### Crystals of space group Pm-3m and their calculated densities of states near the Fermi level

The table below lists the densities of states near the Fermi level of 18 crystals of space group Pm-3m, calculated with WC in FLEUR MaX-R8.1. Structural relaxation had been carried out beforehand using PBE. The mean atomic mass is not a calculated quantity but follows directly from the chemical formula.

\begin{tabular}{lrr}
\hline
crystal & DOS within 0.2 eV of the Fermi level (states/eV per atom) & mean atomic mass (u) \\
\hline
La3ScBr3 & 1.36 & 100.2 \\
Bi & 0.59 & 209.0 \\
La3CoBr3 & 1.13 & 102.2 \\
Sc3InB & 0.95 & 52.1 \\
TiGa3N4 & 0.28 & 39.1 \\
Mg4N & 0.37 & 22.2 \\
Hf4C3N & 0.18 & 95.5 \\
Mg3InB & 0.42 & 39.7 \\
Sc3SnC & 0.51 & 53.1 \\
Sc3HfN4 & 0.15 & 46.2 \\
ZnNi3Si & 0.60 & 53.9 \\
Ga3InB & 0.49 & 67.0 \\
ZnNi3N & 0.67 & 51.1 \\
ZnNi3B & 0.71 & 50.5 \\
Y4PSe3 & 0.40 & 77.9 \\
In & 0.56 & 114.8 \\
As & 0.44 & 74.9 \\
LiNi3C & 1.00 & 39.0 \\
\hline
\end{tabular}

Among the crystals considered, La3ScBr3 has the highest density of states near the Fermi level (1.36 states/eV per atom) and Sc3HfN4 the lowest (0.15 states/eV per atom). The mean atomic mass and the density of states near the Fermi level appear to be unrelated in this table. Despite a similar mean atomic mass, 39.1 u for TiGa3N4 and 39.0 u for LiNi3C, the two crystals differ considerably in density of states near the Fermi level: 0.28 states/eV per atom and 1.00 states/eV per atom.